The table lists the calculated Fermi velocity and shear modulus of 9 crystals with the rock-salt structure, obtained at the LDA level with CP2K.

\begin{tabular}{lrr}
\hline
crystal & mean Fermi velocity (×10⁵ m/s) & shear modulus (GPa) \\
\hline
VN & 4.6 & 184.50 \\
GeC & 6.8 & 117.19 \\
TiAs & 4.6 & 73.50 \\
FeO & 3.4 & 51.66 \\
CuO & 5.0 & 50.03 \\
SnAs & 15.5 & 42.36 \\
ScSb & 7.0 & 41.42 \\
SiGe & 14.1 & 32.55 \\
YTe & 8.4 & 28.19 \\
\hline
\end{tabular}

Broadly, the crystals with the higher Fermi velocities were those with the lower shear moduli. A counterexample came from GeC and FeO: with 6.8 ×10⁵ m/s the Fermi velocity of GeC was higher than the 3.4 ×10⁵ m/s of FeO, but its shear modulus of 117.19 GPa was higher than 51.66 GPa.